## Calculated surface energy, electron affinity and band gap of films with (100) faces

Here we have calculated the surface energy, electron affinity and band gap for 7 films with (100) faces, using PBEsol as the method and GPAW as the program, and collected the results in a table.

| crystal | crystal structure | film | surface energy (J/m²) | electron affinity (eV) | band gap (eV) |
|---|---|---|---|---|---|
| Al4GaAs5(100) | Imm2 | 6.0 Å | 0.8 | 5.095 | 0.2 |
| InCu3O2(100) | P2 | 4.5 Å | 0.6 | 4.812 | 0.2 |
| ZrTiO4(100) | I-4m2 | 3.9 Å | 0.7 | 3.557 | 3.6 |
| ZrGeO4(100) | C2/m | 5.6 Å | 0.7 | 3.060 | 3.5 |
| ZnSiO3(100) | C2/m | 5.9 Å | 0.7 | 4.312 | 2.6 |
| SrZrO3(100) | Pnma | 8.7 Å | 1.3 | 2.347 | 3.6 |
| CuSbS2(100) | Pnma | 12.0 Å | 0.5 | 4.860 | 0.3 |

The band gap and the electron affinity generally move in opposite directions here: where the band gap is larger, the electron affinity is usually smaller. The comparison of ZrTiO4(100) with ZrGeO4(100) goes against the trend. Although ZrTiO4(100) has the larger band gap of the two, 3.6 eV rather than 3.5 eV, its electron affinity is larger: 3.557 eV against 3.060 eV. Averaged over the 3 crystals that contain zirconium, the electron affinity is 2.988 eV. For all the other crystals, the average is 4.770 eV. Of all the crystals listed, Al4GaAs5(100) has the largest electron affinity (5.095 eV) and SrZrO3(100) the smallest (2.347 eV).